# Ionisation energy, mean nearest-neighbour distance and band gap of films with (110) faces

This table gives calculated ionisation energy, mean nearest-neighbour distance and band gap for 18 films with (110) faces. The method is PBEsol, and the calculations were done in the unnamed code.

```
crystal          crystal structure                    film  ionisation energy (eV)  mean nearest-neighbour distance (Å)  band gap (eV)
ScN(110)               zinc blende                   5.1 Å                    3.48                                 2.03          1.174
MgVO3(110)                    Cmcm                   4.7 Å                    4.65                                 1.73          1.160
CdTe(110)                        –  9 Å, Te at the surface                    5.28                                 2.76          1.438
Sr2ZnAsP(110)               Cmc2_1                  16.3 Å                    2.74                                 2.63          0.727
ScAlN2(110)                 P4/mmm                   4.3 Å                    3.54                                 2.04          1.087
CdGeAs2(110)                 I-42d                   8.4 Å                    4.98                                 2.46          0.560
Mg2V2O7(110)                  C2/m                  15.1 Å                    7.41                                 1.77          2.612
KF(110)                  rock salt                   3.8 Å                    5.86                                 2.46          4.953
SrCl2(110)                fluorite                  17.1 Å                    6.15                                 2.94          4.662
SnSeS(110)                    Imma                   5.3 Å                    5.68                                 2.52          0.975
HfNF(110)             half-Heusler                   5.4 Å                    5.01                                 2.15          2.752
Ga3Sb2As(110)               Cmc2_1                   8.3 Å                    4.88                                 2.49          1.072
Cd2Ge2As3N(110)                  –   8 Å, N at the surface                    4.97                                 2.21          0.526
Mg2SbN3(110)                Cmc2_1                   5.1 Å                    5.26                                 1.97          0.830
CsCl(110)                CsCl type                  11.5 Å                    5.46                                 3.47          4.493
K2SiF6(110)                  Fm-3m                   8.6 Å                    8.31                                 1.94          6.863
GaN(110)               zinc blende                  14.6 Å                    5.82                                 1.92          1.555
GeSe2(110)                    Pa-3                   9.6 Å                    4.55                                 2.44          0.503
```

The ionisation energy ranges from 2.74 eV for Sr2ZnAsP(110) to 8.31 eV for K2SiF6(110). Where the band gap is larger, the ionisation energy is mostly higher too.

Not every crystal fits. ScN(110) has the larger band gap (1.174 eV, against 0.560 eV for CdGeAs2(110)) but the lower ionisation energy (3.48 eV, against 4.98 eV). Taken as a group, the 3 crystals that contain fluorine have a mean ionisation energy of 6.39 eV. The remaining crystals have a mean of 4.99 eV.